# Point defects in crystals that contain nitrogen: change in volume per atom and distance to the site's neighbours

None of the values in this table are measured. The change in volume per atom and distance to the site's neighbours of these 11 point defects in crystals that contain nitrogen come from r2SCAN calculations carried out in VASP 6.6.1.

```
crystal	crystal structure	defect	change in volume (%)	mean distance to neighbours (Å)
Sc5InN6	P2/m	Al-doped, cell of 24 atoms	-2.09	2.1739
Nb2Mo2CN3	P3m1	12.5% V	-1.10	2.2029
B7P3N4	R3m	8.33% C	0.10	1.6629
TaNb2N3	Amm2	Hf-doped, cell of 30 atoms	0.53	2.2501
AlIn3AsN3	Pm	16.7% Sn, +2.4% biaxial strain in the (100) plane	0.63	2.1724
Cr2Mo2CN3	P3m1	25% V	0.97	2.0963
Mg2PN3	Cmc2_1	In-doped, cell of 48 atoms	1.94	2.3224
HfTi3N2	Amm2	8.33% Sn	2.32	2.3826
HfTa2Nb4N7	C2/m	Bi-doped, cell of 42 atoms	2.87	2.3626
TaNO	P2_1/c	P-doped, cell of 24 atoms	2.87	2.4412
Y3Sc2InN6	P2/m	Sr-doped, cell of 24 atoms	3.97	2.5428
```

On the whole, distance to the site's neighbours and change in volume per atom move in the same direction here. Crystals with a larger distance to the site's neighbours mostly show a larger change in volume per atom. Nb2Mo2CN3 with 12.5% V and Cr2Mo2CN3 with 25% V run against this: Nb2Mo2CN3 with 12.5% V has the larger distance to the site's neighbours (2.2029 Å against 2.0963 Å), yet its change in volume per atom is smaller (−1.10 % against 0.97 %).